Crystals that contain boron: minimum direct gaps

Calculations with VASP at the rVV10 level furnish the minimum direct gaps of the 13 crystals that contain boron collected in the following table. The mean atomic mass is not a result of the calculations but follows directly from the chemical formula.

| crystal | structure | mean atomic mass (u) | minimum direct gap (eV) |
|---|---|---|---|
| BN | P6_3/mmc | 12.4 | 3.59 |
| AlB3N4 | Imm2 | 14.4 | 2.95 |
| AlB3N4 | C2/m | 14.4 | 2.75 |
| AlB2N3 | C2/m | 15.1 | 2.75 |
| AlBN2 | Amm2 | 16.5 | 2.56 |
| AlBN2 | P-6m2 | 16.5 | 2.35 |
| B2PN | P3m1 | 16.7 | 1.06 |
| B4AsN3 | Amm2 | 20.0 | 0.29 |
| BP | wurtzite | 20.9 | 2.84 |
| AlB3P4 | Amm2 | 22.9 | 0.72 |
| AlB2P3 | Amm2 | 23.6 | 0.99 |
| AlB2AsN2 | Cm | 25.3 | 1.41 |
| Al2In2BN5 | R3m | 36.4 | 0.58 |

- The minimum direct gap ranges from 0.29 eV for B4AsN3 to 3.59 eV for BN.
- There is a general tendency for the mean atomic mass to be lower in those crystals whose minimum direct gap is larger.
- The tendency does not hold for AlB2AsN2 and B4AsN3. Although the minimum direct gap of AlB2AsN2 is larger (1.41 eV as against 0.29 eV), its mean atomic mass of 25.3 u is higher than the 20.0 u of B4AsN3.
- Likewise, BP has a larger minimum direct gap than AlBN2 (P-6m2) (2.84 eV and 2.35 eV respectively), but the mean atomic mass of BP, at 20.9 u, is higher than that of AlBN2 (P-6m2), at 16.5 u.